With PBEsol in the unnamed code, the maximum atomic spin moment, Debye temperature and Young's modulus were calculated for 13 crystals that contain manganese. The table collects the results.

```json
[
  {"crystal": "MnCo", "structure": "P4/mmm", "max. spin moment of an atom (μB)": 0.8, "elastic Debye temperature (K)": 675.8, "Young's modulus (GPa)": 453},
  {"crystal": "Sr2MnAlO5F", "structure": "Pmmm", "max. spin moment of an atom (μB)": 2.3, "elastic Debye temperature (K)": 680.2, "Young's modulus (GPa)": 279},
  {"crystal": "BaSrMn2O6", "structure": "Fm-3m", "max. spin moment of an atom (μB)": 2.4, "elastic Debye temperature (K)": 628.0, "Young's modulus (GPa)": 286},
  {"crystal": "Ca2Ti2MnO8", "structure": "C2/m", "max. spin moment of an atom (μB)": 2.4, "elastic Debye temperature (K)": 561.0, "Young's modulus (GPa)": 150},
  {"crystal": "MnAlFeNi", "structure": "F-43m", "max. spin moment of an atom (μB)": 2.6, "elastic Debye temperature (K)": 561.0, "Young's modulus (GPa)": 266},
  {"crystal": "KMnAgCl6", "structure": "P312", "max. spin moment of an atom (μB)": 2.7, "elastic Debye temperature (K)": 144.3, "Young's modulus (GPa)": 13},
  {"crystal": "MnRu5Sn6", "structure": "C2/m", "max. spin moment of an atom (μB)": 3.2, "elastic Debye temperature (K)": 332.5, "Young's modulus (GPa)": 171},
  {"crystal": "MnFeF6", "structure": "R-3", "max. spin moment of an atom (μB)": 3.6, "elastic Debye temperature (K)": 360.9, "Young's modulus (GPa)": 46},
  {"crystal": "MnPd3", "structure": "Cu3Au type", "max. spin moment of an atom (μB)": 3.8, "elastic Debye temperature (K)": 353.0, "Young's modulus (GPa)": 190},
  {"crystal": "MnF2", "structure": "rutile", "max. spin moment of an atom (μB)": 4.1, "elastic Debye temperature (K)": 374.7, "Young's modulus (GPa)": 75},
  {"crystal": "MnCdC2O6", "structure": "R-3", "max. spin moment of an atom (μB)": 4.1, "elastic Debye temperature (K)": 451.3, "Young's modulus (GPa)": 106},
  {"crystal": "Mn2FeC6N6", "structure": "P-31m", "max. spin moment of an atom (μB)": 4.2, "elastic Debye temperature (K)": 489.6, "Young's modulus (GPa)": 86},
  {"crystal": "K2Na4MnCl8", "structure": "I4/mmm", "max. spin moment of an atom (μB)": 4.3, "elastic Debye temperature (K)": 245.5, "Young's modulus (GPa)": 27}
]
```

- On the whole, Young's modulus and maximum atomic spin moment move in opposite directions: where the Young's modulus is higher, the maximum atomic spin moment tends to be smaller.
- Not every pair follows this. MnCdC2O6 has a higher Young's modulus than KMnAgCl6, 106 GPa against 13 GPa, yet its maximum atomic spin moment is larger: 4.1 μB against 2.7 μB.
- Of all entries, K2Na4MnCl8 has the largest maximum atomic spin moment (4.3 μB) and MnCo the smallest (0.8 μB).